Calculations with PBE in Quantum ESPRESSO provided the mean nearest-neighbour distance, surface energy and work function of 6 films that contain tin, which are listed in the table below.

| crystal | crystal structure | film | mean nearest-neighbour distance (Å) | surface energy (J/m²) | work function (eV) |
|---|---|---|---|---|---|
| HfSn2(0001) | P6_222 | 12.8 Å | 2.9781 | 1.164 | 4.005 |
| SnPbBi2(11-20) | P3m1 | 5.1 Å | 3.0048 | 0.277 | 4.018 |
| SnBi(100) | I-4m2 | 9.3 Å | 3.1006 | 0.297 | 4.145 |
| AuSn4(001) | Ccce | 13.3 Å | 2.8407 | 0.449 | 4.228 |
| Si6SnPb(11-20) | R3m | 4.1 Å | 2.4638 | 0.639 | 4.729 |
| HfSnO4(100) | Cmmm | 3.4 Å | 2.0537 | 1.497 | 6.134 |

Crystals with a larger mean nearest-neighbour distance tend to have a smaller work function. SnBi(100) and HfSn2(0001) run against this tendency. SnBi(100) has the larger mean nearest-neighbour distance of the two (3.1006 Å and 2.9781 Å), while its work function is larger (4.145 eV and 4.005 eV). The mean nearest-neighbour distance ranges from 2.0537 Å for HfSnO4(100) to 3.1006 Å for SnBi(100).